### Calculated density of states near the Fermi level, formation energy and mean nearest-neighbour distance for crystals that contain tantalum

We calculated the density of states near the Fermi level, formation energy and mean nearest-neighbour distance of 12 crystals that contain tantalum with PW91, using SIESTA, and list them in the table. Only the mean atomic mass is not a calculated result. It is obtained from the formula.

| crystal | structure | mean atomic mass (u) | DOS within 0.2 eV of the Fermi level (states/eV per atom) | formation energy (eV/atom) | mean nearest-neighbour distance (Å) |
|---|---|---|---|---|---|
| TiTaAl4 | Amm2 | 56.12 | 0.58 | -0.30 | 2.7380 |
| TiTaN2 | Imm2 | 64.21 | 0.68 | -1.54 | 2.1954 |
| Sr2TaBiO6 | P4/mmm | 66.12 | 0.09 | -2.39 | 2.2498 |
| ZrTa2NbN4 | P2/m | 75.26 | 0.41 | -1.37 | 2.2138 |
| TaInO2 | P-6m2 | 81.94 | 0.35 | -1.92 | 2.2108 |
| HfTa2NbN4 | P2/m | 86.17 | 0.40 | -1.36 | 2.2121 |
| TaInS2 | P-6m2 | 89.97 | 0.37 | -0.97 | 2.5915 |
| HfTa2C3 | Immm | 96.07 | 0.28 | -0.85 | 2.2538 |
| TaMo5 | P2/m | 110.12 | 0.52 | -0.07 | 2.7320 |
| TaMo3 | Pm-3n | 117.20 | 0.90 | 0.08 | 2.6328 |
| TaW5 | P2/m | 183.36 | 0.37 | -0.06 | 2.7487 |
| Ta2PtW | P4/mmm | 185.20 | 0.79 | -0.29 | 2.8087 |

At 0.08 eV/atom, the formation energy of TaMo3 is the highest in the table. At the other end stands Sr2TaBiO6, whose formation energy of -2.39 eV/atom is the lowest. The mean nearest-neighbour distance and the formation energy largely go together: a larger mean nearest-neighbour distance usually comes with a higher formation energy. One exception is Ta2PtW, which has a larger mean nearest-neighbour distance than TaMo3 (2.8087 Å against 2.6328 Å) but a lower formation energy (-0.29 eV/atom against 0.08 eV/atom). The comparison of Sr2TaBiO6 with HfTa2C3 shows that a similar mean nearest-neighbour distance (2.2498 Å and 2.2538 Å) does not imply a similar formation energy (-2.39 eV/atom and -0.85 eV/atom).